Results for crystals of space group P-3m1: formation energy, mean nearest-neighbour distance and density

Here you will find 12 crystals of space group P-3m1 together with their formation energy, mean nearest-neighbour distance and density. Every value comes from a MACE-MPA-0 calculation run in MACE 0.3.16.

| crystal | formation energy (eV/atom) | mean nearest-neighbour distance (Å) | density (g/cm³) |
|---|---|---|---|
| W2Mo | 0.003 | 2.74 | 16.1 |
| Hf5NbC4 | −0.681 | 2.24 | 11.5 |
| RuMo | 0.121 | 2.65 | 11.0 |
| HfNb2N3 | −1.261 | 2.22 | 10.0 |
| In3Pd2 | −0.476 | 2.76 | 9.0 |
| VCrMo2N4 | −0.570 | 2.10 | 7.8 |
| Ce2ZrO6 | −3.559 | 2.28 | 6.7 |
| ZrTiN2 | −1.431 | 2.21 | 6.2 |
| Ti2CN | −1.258 | 2.14 | 5.1 |
| Sr3MgNb2O9 | −3.020 | 2.16 | 5.1 |
| Na3I2Br | −1.494 | 3.17 | 3.4 |
| Ca2SiO4 | −3.093 | 1.81 | 3.0 |

If you sort by formation energy, RuMo comes out on top with 0.121 eV/atom, while Ce2ZrO6 sits at the bottom with −3.559 eV/atom. Crystals with a higher density tend to have a higher formation energy as well, though not in every case. The trend does not hold for Ce2ZrO6 and Na3I2Br. Ce2ZrO6 has a higher density than Na3I2Br (6.7 g/cm³ and 3.4 g/cm³). Its formation energy of −3.559 eV/atom is still lower than the −1.494 eV/atom of Na3I2Br. The 3 crystals that contain oxygen have a mean formation energy of −3.224 eV/atom. The others average −0.783 eV/atom.